Here we look at 7 point defects in crystals that contain aluminium. For each one, the defect formation energy and outward shift of the neighbours were computed with PET-OMAD-S, using UPET 0.3.1, and the results are collected in the table.

\begin{tabular}{lrrrr}
\hline
crystal & crystal structure & defect & defect formation energy (eV) & mean outward shift of neighbours (Å) \\
\hline
InAlSb2 & P-4m2 & In-on-Al antisite, cell of 32 atoms & 0.084 & 0.1 \\
AlRu & CsCl type & Al-on-Ru antisite, cell of 32 atoms & -1.209 & 0.1 \\
Hf2Al3Au & R-3m & Al-on-Hf antisite, cell of 24 atoms & 1.413 & 0.0 \\
TaNbAl6 & C2/m & Al vacancy (next to 8 Al, 3 Nb and 1 Ta), cell of 23 atoms & 2.129 & 0.0 \\
Al4CuPt3 & R3 & Cu vacancy, cell of 31 atoms & 0.448 & -0.1 \\
CaAl2Si2 & P-3m1 & Ca vacancy, +1\% biaxial strain in the (0001) plane, cell of 29 atoms & 3.554 & -0.1 \\
Hf4Al6AgAu & C2/m & Al vacancy (next to 2 Ag and 4 Al), cell of 35 atoms & 2.117 & -0.1 \\
\hline
\end{tabular}

Start by finding the ends of the range. The Ca vacancy in CaAl2Si2 has the highest defect formation energy in the table, 3.554 eV, and the Al-on-Ru antisite in AlRu has the lowest defect formation energy, -1.209 eV. A crystal with a higher defect formation energy will, more often than not, have a smaller outward shift of the neighbours. The Al vacancy in TaNbAl6 and the Cu vacancy in Al4CuPt3 run against this tendency. The Al vacancy in TaNbAl6 has the higher defect formation energy of the two (2.129 eV and 0.448 eV), while its outward shift of the neighbours is larger (0.0 Å and -0.1 Å). A close match in defect formation energy does not mean a close match in outward shift of the neighbours. With 2.129 eV and 2.117 eV, the Al vacancy in TaNbAl6 and the Al vacancy in Hf4Al6AgAu are nearly equal in defect formation energy, yet their outward shift of the neighbours is 0.0 Å and -0.1 Å.

Each defect is neutral, and its energy is for atoms exchanged with the pure elements.